## Computed volume per atom and density across crystals that contain gallium

For 9 crystals that contain gallium, the table gives the volume per atom and density. These are calculated values, obtained with PET-MAD-S 1.6 in UPET. Keep in mind that the mean atomic mass is simply worked out from the formula and is not an output of the calculations.

```
crystal	structure	volume per atom (Å³)	density (g/cm³)	mean atomic mass (u)
Al2GaNi2	P3m1	13.5	5.94	48
Ga3AlN4	Pm	11.1	5.45	37
GaNi2Bi	Pmc2_1	16.3	10.08	99
Ga2SbP	R3m	24.4	4.97	73
Ga2Ag2Se3S	C2	23.9	5.43	78
Ga4AsN3	P3m1	13.7	6.00	49
Li2Ga	P6_3/mmc	15.8	2.92	28
Ga2B3N5	Cm	7.8	5.14	24
Al2GaAuSb4	Cm	29.3	5.71	101
```

Of all entries, Al2GaAuSb4 has the largest volume per atom (29.3 Å³) and Ga2B3N5 has the smallest volume per atom (7.8 Å³). As a rough rule in this set, the larger the volume per atom, the higher the mean atomic mass, with some pairs breaking the pattern. A case that breaks the pattern is Ga2SbP. Its volume per atom of 24.4 Å³ is larger than the 16.3 Å³ of GaNi2Bi, and yet its mean atomic mass, at 73 u, is lower than the 99 u of GaNi2Bi. For the 3 entries that contain nitrogen, the volume per atom averages 10.9 Å³. For all other entries the average is 20.5 Å³.